## Computed band gaps for a set of crystals that contain gallium

The following table gives the band gaps of 9 crystals that contain gallium, as calculated in GPAW with PBEsol+D3(BJ). The calculations were performed on crystal structures previously relaxed with PBEsol. Unlike the other columns, the mean atomic mass comes from the formula alone, not from the calculations.

```
crystal      structure  band gap (eV)  mean atomic mass (u)
GaIn4As5            Cm          0.000                    90
Al2GaInS6           R3          1.589                    43
AlGa2In2As5      I-4m2          0.190                    77
AlGa2In2As5       Imm2          0.219                    77
Ga3InO6             Cm          1.838                    42
MgGa4CdO8        F-43m          2.228                    39
AlGa2InSe6          R3          0.000                    76
AlGaAsP            R3m          1.218                    51
GaCuO2        P6_3/mmc          0.938                    41
```

The band gap and the mean atomic mass mostly move in opposite directions. A crystal with a larger band gap usually has a lower mean atomic mass. One exception: Al2GaInS6 has a larger band gap than GaCuO2 (1.589 eV against 0.938 eV), while the mean atomic mass of Al2GaInS6 is higher (43 u against 41 u). Splitting the table by whether the crystals contain oxygen gives 3 crystals with a mean band gap of 1.668 eV, and a mean of 0.536 eV for the rest.

Not all of these crystals are known to be makeable. Some exist only on paper, and calculations of this kind do not settle the question.